The maximum gap near the Fermi level and change in volume per atom of point defects in crystals that contain lithium

The table below lists the maximum gap near the Fermi level and change in volume per atom of 11 point defects in crystals that contain lithium, calculated with r2SCAN in the unnamed code.

| crystal | crystal structure | defect | max. gap near the Fermi level (eV) | change in volume (%) |
|---|---|---|---|---|
| Li2TaNbO6 | R3 | Zr-doped, cell of 40 atoms | 3.93 | 1.3 |
| Li2MnN2 | P-3m1 | 12.5% C | 0.55 | 1.5 |
| Li2O | Pnma | Se-doped, cell of 48 atoms | 5.74 | 8.0 |
| Li2CdGeSe4 | I-42m | In-doped, cell of 40 atoms | 1.62 | 0.9 |
| Li2PNO2 | Cmc2_1 | 25% C | 4.09 | 2.3 |
| LiNb3O8 | Cmcm | Cd-doped, cell of 48 atoms | 3.06 | 2.2 |
| Li2Se | antifluorite | As-doped, cell of 48 atoms | 2.86 | 0.4 |
| LiTaO3 | R3c | Se-doped, cell of 40 atoms | 1.34 | 3.3 |
| LiNbO2 | P6_3/mmc | 2.78% Se | 1.79 | 2.5 |
| Li3BiO4 | P2/c | 12.5% F | 1.86 | 5.1 |
| Li2MnO3 | C2/m | F-doped, cell of 36 atoms | 1.11 | 1.6 |

The change in volume per atom ranges from 0.4 % for As-doped Li2Se to 8.0 % for Se-doped Li2O. The maximum gap near the Fermi level and the change in volume per atom show no clear relation in this table. Averaged over the 8 crystals that contain oxygen, the change in volume per atom is 3.3 %. For the remaining crystals the mean is 0.9 %.